### Sheets that contain selenium: electron affinity and band gap

The table lists electron affinity and band gap for 7 sheets that contain selenium. I calculated all values with HSE06@PBE in GPAW. All structures had been relaxed with rVV10 first.

<table>
<tr><th>crystal</th><th>form</th><th>electron affinity (eV)</th><th>band gap (eV)</th></tr>
<tr><td>WSe2</td><td>2 layers</td><td>3.381</td><td>1.805</td></tr>
<tr><td>GaAsP2Se6</td><td>2 layers</td><td>4.123</td><td>1.319</td></tr>
<tr><td>WMoSe4</td><td>single layer</td><td>3.429</td><td>1.903</td></tr>
<tr><td>MoSe2</td><td>single layer</td><td>3.486</td><td>1.985</td></tr>
<tr><td>Sb2Se3</td><td>2 layers</td><td>4.229</td><td>1.230</td></tr>
<tr><td>Cd2AsPSe6</td><td>4 layers</td><td>4.675</td><td>1.714</td></tr>
<tr><td>PbSeO3</td><td>2 layers</td><td>2.465</td><td>4.295</td></tr>
</table>

Crystals with a larger band gap mostly have a smaller electron affinity. Compare MoSe2 and WSe2. The band gap of MoSe2 is larger (1.985 eV against 1.805 eV), but its electron affinity, 3.486 eV, is larger than that of WSe2, 3.381 eV. The band gap ranges from 1.230 eV for Sb2Se3 to 4.295 eV for PbSeO3.